**Table of density, band gap and density of states near the Fermi level: crystals that contain gallium**

Below are 11 crystals that contain gallium. Their density, band gap and density of states near the Fermi level come from r2SCAN calculations run in the unnamed plane-wave code.

```
crystal              density (g/cm³)  band gap (eV)  DOS within 0.2 eV of the Fermi level (states/eV per atom)
Ga2InB2Sb5 (R3m)                5.74            0.0                                                       0.08
NbGa3 (I4/mmm)                  8.00            0.0                                                       0.14
Sc2Ga2As3N (I4/mmm)             5.45            0.0                                                       0.16
LiGa2Pd (Heusler)               7.37            0.0                                                       0.21
GaNiPdAs (Pmn2_1)               8.63            0.0                                                       0.30
GaInSb2 (C2/m)                  7.01            0.0                                                       0.36
GaAuPd2Sn (P3m1)               10.80            0.0                                                       0.39
GaIn3 (Cmmm)                    7.09            0.0                                                       0.41
GaIn2SbAs2 (P-3m1)              6.78            0.0                                                       0.43
GaSe (zinc blende)              4.34            0.0                                                       0.75
Th2Ga (I4/mcm)                 10.66            0.0                                                       0.89
```

No crystal here has a density above that of GaAuPd2Sn, which is 10.80 g/cm³, and none has one below that of GaSe, which is 4.34 g/cm³. Knowing the density of states near the Fermi level of a crystal in this set says little about its density.